Here 6 films that contain rubidium are listed with ionisation energy and minimum direct gap. These values were calculated in VASP with SCAN. Relaxation of the structures was done separately, with PBEsol.

| crystal | crystal structure | film | ionisation energy (eV) | minimum direct gap (eV) |
|---|---|---|---|---|
| Rb2PdCl6(111) | Fm-3m | 17.1 Å | 7.024 | 1.605 |
| RbBr(001) | rock salt | 13.6 Å | 6.135 | 4.954 |
| RbGeCl3(100) | P2_1/m | 21.9 Å | 6.071 | 4.075 |
| RbLiSe(100) | P4/nmm | 16.0 Å | 4.117 | 2.740 |
| RbNaLi2O2(100) | Pmn2_1 | 3.4 Å | 2.949 | 1.904 |
| Rb2S(010) | Pnma | 7.6 Å | 2.869 | 1.829 |

Of the crystals in the table, Rb2PdCl6(111) has the highest ionisation energy, at 7.024 eV. The lowest ionisation energy belongs to Rb2S(010), at 2.869 eV. Across this table, knowing the minimum direct gap of a crystal says little about its ionisation energy.